Ionisation energy, surface energy, electron affinity and minimum direct gap for a set of films that contain nitrogen

The values of ionisation energy, surface energy, electron affinity and minimum direct gap below were calculated, not measured. They cover 21 films that contain nitrogen and were obtained with HSE06 in VASP.

| crystal | crystal structure | film | ionisation energy (eV) | surface energy (J/m²) | electron affinity (eV) | minimum direct gap (eV) |
|---|---|---|---|---|---|---|
| ScBN2(11-20) | P3m1 | 4.6 Å | 3.7 | -0.394 | 1.507 | 2.223 |
| SrN6(010) | Fddd | 8.6 Å | 6.3 | 0.317 | 1.488 | 4.935 |
| HC2N3(110) | Cmc2_1 | 3.9 Å | 7.2 | 0.376 | 3.195 | 4.182 |
| Sr2NF(001) | Fd-3m | 13.2 Å | 2.9 | 0.493 | 1.265 | 1.678 |
| Ba2ZnAsN(010) | P2_1/m | 8.3 Å | 3.2 | 0.725 | 1.858 | 1.359 |
| Mg3BN3(110) | P4/mmm | 10.9 Å | 4.3 | 0.757 | 2.759 | 1.868 |
| La2SeNF(110) | C2/m | 11.4 Å | 5.1 | 0.824 | 2.127 | 3.091 |
| Zn2GaNO2(100) | Cmc2_1 | 9.6 Å | 6.3 | 0.827 | 3.388 | 2.897 |
| GaBN2(11-20) | P3m1 | 4.3 Å | 5.9 | 1.061 | 3.107 | 2.811 |
| Ca2PN3(001) | Cmce | 11.2 Å | 4.7 | 1.180 | 1.252 | 3.460 |
| Mg2SbN3(100) | Cmc2_1 | 10.3 Å | 5.6 | 1.349 | 2.858 | 2.754 |
| AlBPN(11-20) | P3m1 | 6.3 Å | 5.8 | 1.386 | 3.006 | 2.759 |
| TaNO(100) | P2_1/c | 9.8 Å | 7.6 | 1.412 | 4.888 | 2.735 |
| Hf2CN4(11-20) | P-3m1 | 5.3 Å | 5.5 | 1.433 | 2.911 | 2.856 |
| CdGeN2(010) | Pna2_1 | 13.7 Å | 6.4 | 1.560 | 4.181 | 2.276 |
| Mg3N2(11-20) | R-3c | 5.4 Å | 3.2 | 1.620 | 2.200 | 1.011 |
| ScGaN2(10-10) | R-3m | 3.6 Å | 4.7 | 1.823 | 2.988 | 2.265 |
| GeN2(001) | Pa-3 | 11.7 Å | 5.5 | 1.839 | 3.077 | 2.958 |
| InAlN2(010) | Pna2_1 | 16.6 Å | 6.2 | 1.882 | 3.683 | 2.551 |
| SiGeN2O(010) | Cc | 11.3 Å | 7.4 | 1.984 | 3.469 | 4.014 |
| SiN2(001) | Pa-3 | 4.4 Å | 6.5 | 2.309 | 2.079 | 4.482 |

On the whole, the electron affinity follows the ionisation energy upward. The tendency does not hold for SrN6(010) and ScGaN2(10-10). SrN6(010) has a higher ionisation energy (6.3 eV vs. 4.7 eV). Its electron affinity is nonetheless smaller (1.488 eV vs. 2.988 eV). The largest electron affinity belongs to TaNO(100). The smallest belongs to Ca2PN3(001). SrN6(010) and InAlN2(010) have nearly the same ionisation energy, 6.3 eV and 6.2 eV. Their electron affinity differs clearly: 1.488 eV against 3.683 eV.